### Table of maximum atomic spin moment and change in volume per atom for point defects in crystals that contain cobalt

Here we look at 7 point defects in crystals that contain cobalt. The table shows their maximum atomic spin moment and change in volume per atom. We calculated these values with PBEsol, using Quantum ESPRESSO 7.5.

| crystal | crystal structure | defect | max. spin moment of an atom (μB) | change in volume (%) |
|---|---|---|---|---|
| CoNiSi2 | Pmmm | Pt-doped, −3.6% biaxial strain in the (100) plane, cell of 32 atoms | 0.28 | 3.0 |
| BeCo | CsCl type | Al-doped, cell of 32 atoms | 0.48 | 2.3 |
| CoCu5 | P-3m1 | 5% Pd | 1.71 | 1.7 |
| Co2Cu | P-3m1 | Zn-doped, cell of 27 atoms | 1.64 | 0.8 |
| Co5Pd | P4/mmm | 5% Cu | 1.83 | 0.4 |
| CoNiCu | P3m1 | 11.1% Li | 1.69 | -0.2 |
| NaCoF4 | Cmmm | 6.25% O | 2.74 | -0.7 |

- Let us start with the change in volume per atom. Pt-doped CoNiSi2 has the largest change in volume per atom in the table, at 3.0 %. NaCoF4 with 6.25% O has the smallest, at -0.7 %.
- Now compare the change in volume per atom with the maximum atomic spin moment. Crystals with a larger change in volume per atom mostly have a smaller maximum atomic spin moment. This is a tendency, not a strict rule.
- Here is one exception. The change in volume per atom of CoCu5 with 5% Pd is 1.7 %, and that of Zn-doped Co2Cu is 0.8 %. So CoCu5 with 5% Pd has the larger change in volume per atom. But the maximum atomic spin moment of CoCu5 with 5% Pd is larger: 1.71 μB, compared with 1.64 μB for Zn-doped Co2Cu.